Minimum direct gaps across crystals with the wurtzite structure

For 6 crystals with the wurtzite structure, minimum direct gaps were calculated with revPBE using FLEUR. The results are tabulated below. Before the calculations, each structure was relaxed with PBE. The mean atomic mass is not a calculated result but follows from the formula.

\begin{tabular}{lrr}
\hline
crystal & mean atomic mass (u) & minimum direct gap (eV) \\
\hline
GaN & 41.87 & 1.760 \\
PbS & 119.63 & 1.504 \\
CdS & 72.23 & 1.262 \\
CdTe & 120.00 & 0.756 \\
CdSe & 95.69 & 0.686 \\
SiGe & 50.36 & 0.424 \\
\hline
\end{tabular}

No clear link between the minimum direct gap and the mean atomic mass appears here. Down the group, the minimum direct gap does not change in one direction: CdS 1.262 eV, CdSe 0.686 eV, CdTe 0.756 eV. Of the crystals listed, GaN has the largest minimum direct gap (1.760 eV) and SiGe the smallest minimum direct gap (0.424 eV).